**Table of formation energy and density of states near the Fermi level for crystals of two elements**

Using SIESTA 5.4.2 with PBE, we calculated the formation energy and density of states near the Fermi level for 14 crystals of two elements. The table shows what came out.

```json
[
  {"crystal": "HfSe2", "structure": "fluorite", "formation energy (eV/atom)": -0.96, "DOS within 0.2 eV of the Fermi level (states/eV per atom)": 0.270},
  {"crystal": "Ca2Ge", "structure": "P6_3/mmc", "formation energy (eV/atom)": -0.63, "DOS within 0.2 eV of the Fermi level (states/eV per atom)": 0.093},
  {"crystal": "TaPd3", "structure": "I4/mmm", "formation energy (eV/atom)": -0.48, "DOS within 0.2 eV of the Fermi level (states/eV per atom)": 0.378},
  {"crystal": "NiGe", "structure": "Pnma", "formation energy (eV/atom)": -0.26, "DOS within 0.2 eV of the Fermi level (states/eV per atom)": 0.300},
  {"crystal": "Ni2Si3", "structure": "P-3m1", "formation energy (eV/atom)": -0.20, "DOS within 0.2 eV of the Fermi level (states/eV per atom)": 0.471},
  {"crystal": "LiIn2", "structure": "CdI2 type", "formation energy (eV/atom)": -0.15, "DOS within 0.2 eV of the Fermi level (states/eV per atom)": 0.311},
  {"crystal": "AlAg", "structure": "WC type", "formation energy (eV/atom)": -0.06, "DOS within 0.2 eV of the Fermi level (states/eV per atom)": 0.244},
  {"crystal": "Al4Co", "structure": "Ccce", "formation energy (eV/atom)": -0.06, "DOS within 0.2 eV of the Fermi level (states/eV per atom)": 0.687},
  {"crystal": "Ni3Sb", "structure": "P6_3/mmc", "formation energy (eV/atom)": -0.03, "DOS within 0.2 eV of the Fermi level (states/eV per atom)": 0.858},
  {"crystal": "PdPt3", "structure": "Cu3Au type", "formation energy (eV/atom)": -0.02, "DOS within 0.2 eV of the Fermi level (states/eV per atom)": 1.867},
  {"crystal": "Ta7Nb", "structure": "Im-3m", "formation energy (eV/atom)": 0.01, "DOS within 0.2 eV of the Fermi level (states/eV per atom)": 1.399},
  {"crystal": "In2Ag", "structure": "P-3m1", "formation energy (eV/atom)": 0.02, "DOS within 0.2 eV of the Fermi level (states/eV per atom)": 0.328},
  {"crystal": "FeCo", "structure": "WC type", "formation energy (eV/atom)": 0.10, "DOS within 0.2 eV of the Fermi level (states/eV per atom)": 1.433},
  {"crystal": "CuRu2", "structure": "I4/mcm", "formation energy (eV/atom)": 0.44, "DOS within 0.2 eV of the Fermi level (states/eV per atom)": 1.154}
]
```

Of the crystals in the table, PdPt3 has the highest density of states near the Fermi level, at 1.867 states/eV per atom, and Ca2Ge has the lowest density of states near the Fermi level, at 0.093 states/eV per atom. Crystals with a higher density of states near the Fermi level mostly have a higher formation energy as well. TaPd3 and AlAg go against this. Although TaPd3 has the higher density of states near the Fermi level of the two, 0.378 states/eV per atom against 0.244 states/eV per atom, its formation energy is lower, −0.48 eV/atom against −0.06 eV/atom.